I ran BLYP calculations in SIESTA for 6 crystals that contain barium, and the table gives the resulting effective electron mass and band gap. The crystal structures had been relaxed with PBEsol before these calculations.

| crystal | structure | electron mass (mₑ) | band gap (eV) |
|---|---|---|---|
| BaHfAl2O6 | P4/mmm | 0.556 | 2.1 |
| BaCaTi2O6 | Fm-3m | 0.562 | 1.9 |
| BaSr2Ti3O9 | Cmmm | 0.570 | 1.8 |
| BaSrTi2O6 | Fm-3m | 0.570 | 1.9 |
| BaZrAl2O6 | P4/mmm | 0.627 | 1.8 |
| BaTiAl2O6 | P4/mmm | 0.952 | 0.4 |

Of all the crystals in the table, BaTiAl2O6 came out with the largest effective electron mass, 0.952 mₑ, while BaHfAl2O6 came out with the smallest effective electron mass, 0.556 mₑ. The band gap and the effective electron mass tended to move in opposite directions: where the band gap was larger, the effective electron mass was mostly smaller. With only one element replaced by the next one down its group, the effective electron mass went down each time (BaTiAl2O6 0.952 mₑ, BaZrAl2O6 0.627 mₑ, BaHfAl2O6 0.556 mₑ). Measured band gaps are usually larger than those calculated with BLYP. Some of these crystals exist only on paper, and calculations like these did not tell whether all of them can be made.